# Debye temperature and formation energy across crystals of four elements

Take 11 crystals of four elements. Their Debye temperature and formation energy were worked out with PET-OMat-S in UPET 0.3.1, and that is what the table shows.

```
crystal      structure  elastic Debye temperature (K)  formation energy (eV/atom)
MgPb2Se2S         P3m1                            218                       -0.76
Ga2In2Sb3As         Cm                            219                       -0.15
MnCoPt2B2           Cm                            275                       -0.14
InBAsP            Ima2                            362                        0.13
Ti8Mn4BeOs3      Pm-3m                            405                       -0.44
TaCo4Ir2W         Amm2                            426                       -0.29
Al8CoNi5Cu2       Cmmm                            490                       -0.54
Sc3GaIn2N6          Pm                            523                       -0.85
Ta2NbCN2          Amm2                            554                       -0.89
Nb2CrWN4          Amm2                            655                       -0.76
Y4Sc3AlN8         P2/m                            658                       -1.67
```

On the whole, the higher the Debye temperature, the lower the formation energy, as a rule rather than without fail. An exception is TaCo4Ir2W: its Debye temperature is higher than that of MgPb2Se2S (426 K against 218 K), yet its formation energy is higher (-0.29 eV/atom against -0.76 eV/atom). If you run down the column, InBAsP has the highest formation energy at 0.13 eV/atom, and Y4Sc3AlN8 has the lowest at -1.67 eV/atom.